**Point defects in crystals that contain indium: calculated defect formation energy, maximum shift of a host atom and outward shift of the neighbours**

This table gathers calculated values of the defect formation energy, maximum shift of a host atom and outward shift of the neighbours for 10 point defects in crystals that contain indium. All of them come from PBE+D3(BJ) calculations run in Quantum ESPRESSO.

```
crystal      crystal structure                                                                                     defect  defect formation energy (eV)  max. shift of a host atom (Å)  mean outward shift of neighbours (Å)
Ga3InSe3S                 P3m1                                                 Ga vacancy (site 3 of 3), cell of 31 atoms                         2.491                            0.9                                  -0.4
In4Se3S                   P3m1                                                 In vacancy (site 2 of 4), cell of 31 atoms                         2.432                            1.3                                  -0.8
Ga3InTeSe3                P3m1       Se vacancy (site 2 of 3), −2.4% biaxial strain in the (0001) plane, cell of 31 atoms                         1.784                            0.3                                  -0.3
InSe                     P-6m2  Se-on-In antisite (site 2 of 2), +2% biaxial strain in the (0001) plane, cell of 32 atoms                         1.268                            0.4                                   0.0
Ga2In2TeSe3               P3m1                       Te vacancy, −3% biaxial strain in the (0001) plane, cell of 31 atoms                         0.448                            0.4                                  -0.4
In2BiSb                   P4mm                                                        Bi-on-In antisite, cell of 32 atoms                         0.401                            0.1                                   0.0
GaIn2S4                   P3m1                                                 S vacancy (next to 3 In), cell of 27 atoms                         0.357                            0.5                                  -0.5
In2SeS                     R3m                                                         Se-on-S antisite, cell of 28 atoms                         0.224                            0.0                                   0.0
GaIn3Te2Se2               P3m1                                                        In-on-Ga antisite, cell of 32 atoms                         0.109                            0.2                                   0.1
GaIn3Se3S                 P3m1                                                        In-on-Ga antisite, cell of 32 atoms                         0.088                            0.2                                   0.1
```

Across the table, crystals with a larger maximum shift of a host atom mostly have a higher defect formation energy as well, although the link is not strict. Not every pair fits the tendency. The maximum shift of a host atom of the S vacancy in GaIn2S4 (0.5 Å) is larger than that of the Se vacancy in Ga3InTeSe3 (0.3 Å), but the defect formation energy of the S vacancy in GaIn2S4, 0.357 eV, is lower than the 1.784 eV found for the Se vacancy in Ga3InTeSe3. All defects are treated as neutral, with energies given for atoms exchanged with the pure elements.